Calculated change in volume per atom, maximum gap near the Fermi level and distance to the site's neighbours of point defects in crystals that contain sulfur

The table below gives calculated change in volume per atom, maximum gap near the Fermi level and distance to the site's neighbours for 10 point defects in crystals that contain sulfur, obtained with PBE+D3(BJ) as implemented in GPAW.

| crystal | crystal structure | defect | change in volume (%) | max. gap near the Fermi level (eV) | mean distance to neighbours (Å) |
|---|---|---|---|---|---|
| WMoTe2S2 | P3m1 | 12.5% Sb | 1.834 | 0.3 | 2.69 |
| ZrHf2S6 | P-3m1 | I-doped, cell of 36 atoms | 1.978 | 0.7 | 2.93 |
| W4SeS7 | Cm | P-doped, cell of 24 atoms | -0.829 | 0.6 | 2.42 |
| MoS2 | P6_3/mmc | 12.5% Nb, +1% biaxial strain in the (0001) plane | -1.036 | 0.5 | 2.43 |
| WMo3S8 | Cm | 4.17% Cl | 0.009 | 0.7 | 2.48 |
| Mo2TeSe2S | P3m1 | I-doped, cell of 24 atoms | 3.011 | 0.5 | 2.74 |
| WTeS | P-3m1 | As-doped, −2.25% biaxial strain in the (0001) plane, cell of 24 atoms | -1.506 | 0.2 | 2.57 |
| W2TeS3 | Pmn2_1 | P-doped, cell of 24 atoms | -2.533 | 0.5 | 2.43 |
| HfS2 | CdI2 type | Br-doped, cell of 27 atoms | 0.914 | 1.0 | 2.78 |
| WMoSeS3 | P3m1 | Bi-doped, cell of 36 atoms | 1.152 | 0.4 | 2.89 |

In most cases, the entries with a larger change in volume per atom are also those with a larger distance to the site's neighbours. WMoTe2S2 with 12.5% Sb and Br-doped HfS2 go against this tendency. The change in volume per atom of WMoTe2S2 with 12.5% Sb is larger (1.834 % compared with 0.914 %), but its distance to the site's neighbours, at 2.69 Å, is smaller than the 2.78 Å of Br-doped HfS2.